Calculations with MS2 in GPAW provided the band gap, electron affinity and ionisation energy of 11 films that contain phosphorus, which are summarized in the table below. The crystal structures used here had been relaxed beforehand with PBE.

| crystal | crystal structure | film | band gap (eV) | electron affinity (eV) | ionisation energy (eV) |
|---|---|---|---|---|---|
| Al2GaAs2P(010) | Cm | 6.0 Å | 0.6 | 4.995 | 5.58 |
| AlB2P3(11-20) | P3m1 | 8.5 Å | 0.8 | 4.649 | 5.45 |
| AlGaPN(11-20) | R3m | 7.1 Å | 1.3 | 4.382 | 5.65 |
| AlGa2P3(010) | Imm2 | 11.7 Å | 1.4 | 4.354 | 5.80 |
| Al2GaP3(11-20) | P3m1 | 7.8 Å | 1.7 | 4.239 | 5.95 |
| GaP(110) | zinc blende | 7.8 Å | 1.5 | 4.125 | 5.65 |
| AlGa3As2P2(010) | Cm | 8.0 Å | 1.4 | 4.086 | 5.51 |
| Ga2SbP(110) | Pmn2_1 | 10.7 Å | 1.1 | 3.956 | 5.03 |
| GaAlP2(11-20) | P3m1 | 7.8 Å | 2.1 | 3.845 | 5.97 |
| AlP(10-10) | wurtzite | 10.1 Å | 2.2 | 3.760 | 5.98 |
| Ga4As3P(010) | Cm | 4.0 Å | 1.9 | 3.652 | 5.52 |

When the crystals are compared pairwise, the one with the larger electron affinity mostly has the smaller band gap. Against this trend, Al2GaP3(11-20) has a larger electron affinity than Ga2SbP(110) (4.239 eV versus 3.956 eV), and still the band gap of Al2GaP3(11-20) is larger: 1.7 eV against 1.1 eV. Among these crystals, Al2GaAs2P(010) has the largest electron affinity (4.995 eV), while Ga4As3P(010) has the smallest (3.652 eV).